Listed here are 16 sheets that contain bismuth with their ionisation energy and band gap. I obtained every value from LDA calculations run in CP2K.

```
crystal               form  ionisation energy (eV)  band gap (eV)
Bi4Te3S3          2 layers                   5.274            0.3
BiSbTeSe2         3 layers                   5.340            0.4
Bi2Sb4Te3Se6      2 layers                   5.309            0.4
Bi3SbTe3Se3   single layer                   5.438            0.5
Bi2Te2Se          2 layers                   5.297            0.5
MnBi2Te2Se2   single layer                   5.118            0.5
Bi2Sb2Se3S3   single layer                   5.757            0.5
Bi3SbTeSe5    single layer                   5.752            0.7
Bi3SbTe4Se2   single layer                   5.521            0.8
Bi3SbTe6      single layer                   5.390            0.8
Bi2Se2S       single layer                   5.980            0.9
BiSbBr2O2     single layer                   7.186            1.7
BiSbI6        single layer                   6.390            2.2
BiBrO         single layer                   7.651            2.2
BiI3              3 layers                   6.455            2.3
BiSbBr6       single layer                   7.031            2.6
```

At the top end of band gap is BiSbBr6 with 2.6 eV. At the bottom end is Bi4Te3S3 with 0.3 eV. I see a general tendency for ionisation energy and band gap to increase together. Bi2Sb2Se3S3 goes against this. Its ionisation energy is higher than that of Bi3SbTe6 (5.757 eV against 5.390 eV), yet its band gap is smaller (0.5 eV against 0.8 eV). I see the same kind of exception when comparing BiSbTeSe2 with MnBi2Te2Se2. The ionisation energy of BiSbTeSe2 is higher, 5.340 eV against 5.118 eV, yet the band gap of BiSbTeSe2 is smaller, 0.4 eV against 0.5 eV for MnBi2Te2Se2. The 3 crystals that contain bromine have a mean band gap of 2.2 eV, against 0.8 eV for the others.